Calculated change in volume per atom and distance to the site's neighbours for point defects in crystals that contain aluminium

This page collects the calculated change in volume per atom and distance to the site's neighbours of 8 point defects in crystals that contain aluminium, obtained with MACE-MPA-0 in MACE.

```
crystal,crystal structure,defect,change in volume (%),mean distance to neighbours (Å)
Al6C3N2,R-3m,11.1% O,0.6,1.98
Al4CoNi3,Pmmm,16.7% Ag,4.5,2.59
Al3In3P2N4,P3m1,16.7% Ge,2.2,2.15
AlCoCu,half-Heusler,"Pb-doped, cell of 24 atoms",3.3,2.54
Al4Co2NiIr,Pmmm,12.5% Cu,0.7,2.50
AlCuTeS,I2_12_12_1,"Co-doped, cell of 32 atoms",-1.3,2.39
Sc2Al,P6_3/mmc,"Ga-doped, cell of 36 atoms",-0.2,3.08
Al2PN,R-3m,"S-doped, cell of 28 atoms",0.4,2.46
```

- Of all entries, Al4CoNi3 with 16.7% Ag has the largest change in volume per atom (4.5 %) and Co-doped AlCuTeS the smallest change in volume per atom (-1.3 %).
- In this table, change in volume per atom and distance to the site's neighbours show no clear relation.
- Crystals that contain cobalt (3 in the table) average 2.8 % in change in volume per atom, the rest 0.3 %.